Listed below are the maximum gap near the Fermi level, change in volume per atom and distance to the site's neighbours of 17 point defects in crystals that contain tantalum. All values were calculated with PBEsol using the unnamed code.

```
crystal    crystal structure                      defect  max. gap near the Fermi level (eV)  change in volume (%)  mean distance to neighbours (Å)
Ba4Ta2O9              P6_3/m  Nb-doped, cell of 30 atoms                               3.954                  −0.1                           1.8812
Ta3VO10                   Pm                        5% N                               0.586                   0.4                           1.9835
TaBiO4                   P-1   S-doped, cell of 24 atoms                               2.293                   3.7                           2.4342
LiTaO3                   R3c                    12.5% Te                               1.786                   0.6                           2.0394
Ba2LaTaO6                R-3  Ti-doped, cell of 40 atoms                               3.279                  −1.0                           1.9739
Ta2O5                   Cmmm                        5% H                               2.347                   0.1                           2.0073
K2TaSbO6               Fm-3m   F-doped, cell of 40 atoms                               1.539                   2.5                           2.1215
LuTa2InO8                 P2  Hf-doped, cell of 48 atoms                               3.521                  −0.2                           2.1018
ScTaO4                  P2/c  Pb-doped, cell of 24 atoms                               2.106                   3.7                           2.2842
GdTaO4                  C2/c  Cl-doped, cell of 24 atoms                               3.437                   5.7                           2.4282
TaNbO5                    Pm   H-doped, cell of 28 atoms                               1.992                  −0.6                           1.9582
Ba5Ta4O15              P-3m1  Br-doped, cell of 24 atoms                               2.746                   7.4                           2.5506
Li5TaO5                 C2/m  Hf-doped, cell of 66 atoms                               3.754                   0.8                           2.0558
TaNO                  P2_1/c                     12.5% P                               1.225                   5.1                           2.3475
TaGa2SbO8               Cmmm  Sn-doped, cell of 48 atoms                               1.532                   1.8                           2.0560
Li7TaO6                   R3   S-doped, cell of 56 atoms                               3.720                   3.8                           2.2915
LaYTa2O8                  C2  Nb-doped, cell of 48 atoms                               3.828                   0.0                           1.8959
```

The change in volume per atom mostly increases along with the distance to the site's neighbours. This does not hold for Hf-doped LuTa2InO8 and Ta3VO10 with 5% N. The distance to the site's neighbours of Hf-doped LuTa2InO8 is larger, 2.1018 Å against 1.9835 Å, while its change in volume per atom is smaller, −0.2 % against 0.4 %. The largest distance to the site's neighbours in the table is found for Br-doped Ba5Ta4O15 (2.5506 Å), the smallest for Nb-doped Ba4Ta2O9 (1.8812 Å).